**Table of band gaps for crystals that contain arsenic**

We calculated the band gaps of 10 crystals that contain arsenic with PBEsol in CP2K. The results are collected in the table. Unlike the other columns, the mean atomic mass requires no calculation beyond the formula. Some of these crystals exist only on paper, and calculations of this kind do not show which of them can be made.

| crystal | band gap (eV) | mean atomic mass (u) |
|---|---|---|
| WAs2 (C2/m) | 0.00 | 111.23 |
| SrPdAs (P6_3/mmc) | 0.00 | 89.65 |
| In2AsP (P-4m2) | 0.00 | 83.88 |
| SrFe2As2 (I4/mmm) | 0.00 | 69.83 |
| Ga3As2P (Cm) | 0.61 | 65.00 |
| AlGa5As3P3 (Cm) | 0.97 | 57.77 |
| Al5InAs4P2 (Pmm2) | 1.17 | 50.95 |
| Ga2B3As2N3 (Cm) | 0.40 | 36.37 |
| Li6SbAs (P4/mmm) | 0.72 | 29.79 |
| Al2BAsN4 (Cm) | 0.71 | 24.47 |

The 3 crystals that contain aluminium have a mean band gap of 0.95 eV. For the others, the mean is 0.25 eV. In general, the mean atomic mass is lower where the band gap is larger. The tendency fails for Al5InAs4P2 and Al2BAsN4. Although Al5InAs4P2 has the larger band gap, 1.17 eV against 0.71 eV, its mean atomic mass of 50.95 u is higher than the 24.47 u of Al2BAsN4.